# Crystals that contain hafnium, calculated mean nearest-neighbour distance and transverse speed of sound

Table lists 9 crystals that contain hafnium with mean nearest-neighbour distance and transverse speed of sound, calculated with PBE in GPAW 26.7.0. Mean atomic mass: taken from the formula, not computed.

\begin{tabular}{lrrrr}
\hline
crystal & structure & mean nearest-neighbour distance (Å) & transverse speed of sound (km/s) & mean atomic mass (u) \\
\hline
HfO2 & I4\_1/amd & 2.078 & 2.5 & 70.16 \\
HfO2 & rutile & 2.106 & 3.4 & 70.16 \\
HfTa2C3 & P-3m1 & 2.257 & 4.0 & 96.07 \\
HfPbO3 & cubic perovskite & 2.257 & 2.9 & 86.74 \\
ZrHfN2 & P4/mmm & 2.282 & 3.9 & 74.43 \\
ZrHfC2 & P4/mmm & 2.339 & 4.3 & 73.43 \\
HfTiS4 & Pc & 2.457 & 2.8 & 59.10 \\
HfS & WC type & 2.614 & 3.1 & 105.28 \\
ZrHf & WC type & 3.163 & 2.2 & 134.86 \\
\hline
\end{tabular}

Mean nearest-neighbour distance versus transverse speed of sound: no discernible pattern. Of all entries, ZrHfC2 has the highest transverse speed of sound and ZrHf the lowest (4.3 km/s and 2.2 km/s).